This table covers 14 films with (0001) faces. The columns give electron affinity, band gap and ionisation energy, calculated with LDA using GPAW. Before these calculations, the structures had been relaxed with PBE.

| crystal | crystal structure | film | electron affinity (eV) | band gap (eV) | ionisation energy (eV) |
|---|---|---|---|---|---|
| Sn(0001) | P6_3/mmc | 3.9 Å, H-capped | 4.73 | 0.40 | 5.1 |
| Ge(0001) | P6_3/mmc | 6.7 Å, H-capped | 4.09 | 0.51 | 4.6 |
| Cu3AgO2(0001) | – | 12 Å, O at the surface | 4.96 | 0.79 | 5.7 |
| Cu6Ag2SeO3(0001) | – | 12 Å, Se at the surface | 4.37 | 0.90 | 5.3 |
| B6P(0001) | R-3m | 7.9 Å | 4.53 | 1.18 | 5.7 |
| GaP(0001) | R-3m | 6.4 Å | 3.70 | 1.46 | 5.2 |
| SnO2(0001) | P3_221 | 10.6 Å | 6.16 | 1.63 | 7.8 |
| Si3N4(0001) | P6_3/m | 7.3 Å | 4.19 | 1.85 | 6.0 |
| GeO2(0001) | P3_221 | 5.8 Å | 6.53 | 1.96 | 8.5 |
| Ga2O3(0001) | R-3c | 6.8 Å | 4.64 | 2.82 | 7.5 |
| AlGaO3(0001) | R-3 | 8.9 Å | 3.46 | 3.43 | 6.9 |
| SiO2(0001) | P3_221 | 9.2 Å | 5.12 | 3.52 | 8.6 |
| MgGeO3(0001) | R-3 | 9.3 Å | 2.69 | 3.53 | 6.2 |
| Al2O3(0001) | R-3c | 8.7 Å | 2.15 | 4.70 | 6.8 |

Where the band gap is larger, the ionisation energy is usually higher too. The tendency does not hold for MgGeO3(0001) and SnO2(0001). MgGeO3(0001) has a larger band gap (3.53 eV vs. 1.63 eV). Its ionisation energy is nonetheless lower (6.2 eV vs. 7.8 eV). For the 9 crystals that contain oxygen, the mean band gap is 2.59 eV. For the rest it is 1.08 eV.